We look at 8 crystals of space group P4/mmm that contain germanium in this table. The c-axis phonon-limited resistivity at 300 K, lattice parameter a and c-axis product of resistivity and mean free path were calculated with PBEsol, using the unnamed plane-wave code.

| crystal | c-axis phonon-limited resistivity at 300 K (μΩ cm) | a (Å) | c-axis product of resistivity and mean free path (×10⁻¹⁶ Ω m²) |
|---|---|---|---|
| Pd4SiGe | 5.44 | 3.9365 | 6.838 |
| TiMoGe4 | 28.25 | 3.2971 | 21.453 |
| TiWGe4 | 24.78 | 3.2993 | 21.702 |
| WMoSi2Ge2 | 12.66 | 3.2473 | 36.619 |
| TaWGe4 | 36.25 | 3.3302 | 39.670 |
| VWGe4 | 46.89 | 3.2723 | 41.914 |
| TiRu2Ge | 70.98 | 3.0485 | 43.817 |
| VWSi2Ge2 | 46.26 | 3.2116 | 54.578 |

The highest c-axis phonon-limited resistivity at 300 K belongs to TiRu2Ge (70.98 μΩ cm). The lowest c-axis phonon-limited resistivity at 300 K belongs to Pd4SiGe (5.44 μΩ cm). Crystals with a higher c-axis phonon-limited resistivity at 300 K tend to have a larger c-axis product of resistivity and mean free path as well.

TiMoGe4 and WMoSi2Ge2 break the pattern. TiMoGe4 has the higher c-axis phonon-limited resistivity at 300 K, at 28.25 μΩ cm against 12.66 μΩ cm. Its c-axis product of resistivity and mean free path, 21.453 ×10⁻¹⁶ Ω m², is smaller than the 36.619 ×10⁻¹⁶ Ω m² of WMoSi2Ge2. The 3 crystals that contain silicon have a mean c-axis phonon-limited resistivity at 300 K of 21.45 μΩ cm. For the others the mean is 41.43 μΩ cm.